### Crystals of the Cu3Au type that contain palladium: calculated density of states near the Fermi level and mean nearest-neighbour distance

The density of states near the Fermi level and mean nearest-neighbour distance given below for 6 crystals of the Cu3Au type that contain palladium were obtained from r2SCAN+rVV10 calculations performed with the unnamed code.

| crystal | DOS within 0.2 eV of the Fermi level (states/eV per atom) | mean nearest-neighbour distance (Å) |
|---|---|---|
| PdRu3 | 1.11 | 2.684 |
| Fe3Pd | 0.95 | 2.631 |
| Cu3Pd | 0.36 | 2.585 |
| Au3Pd | 0.33 | 2.861 |
| Li3Pd | 0.30 | 2.729 |
| Cd3Pd | 0.29 | 2.952 |

The mean nearest-neighbour distance ranges from 2.585 Å for Cu3Pd to 2.952 Å for Cd3Pd. On the whole, the mean nearest-neighbour distance tends to be smaller where the density of states near the Fermi level is higher. The trend does not hold for PdRu3 and Cu3Pd. The density of states near the Fermi level is higher for PdRu3 (1.11 states/eV per atom) than for Cu3Pd (0.36 states/eV per atom), but the mean nearest-neighbour distance of PdRu3, 2.684 Å, is larger than the 2.585 Å of Cu3Pd.